Calculated band gap and volume per atom of crystals of space group F-43m

Below are 9 crystals of space group F-43m with their band gap and volume per atom, each calculated with PBE+rVV10L using VASP 6.6.1.

```
crystal    band gap (eV)  volume per atom (Å³)
Si5PbN8              2.2                  9.48
LiLu4InS8            0.8                 23.56
ZrVMnOs              0.0                 14.79
HfCoNiRu             0.0                 14.09
Si5GeN8              3.4                  8.66
CoNiCuRu             0.0                 12.13
TaCoNiRu             0.0                 13.51
TiSiO4               4.0                 20.87
TiCoNiRu             0.0                 12.83
```

The volume per atom is largest for LiLu4InS8, with 23.56 Å³, and smallest for Si5GeN8, with 8.66 Å³. Knowing the volume per atom of a crystal here tells you little about its band gap.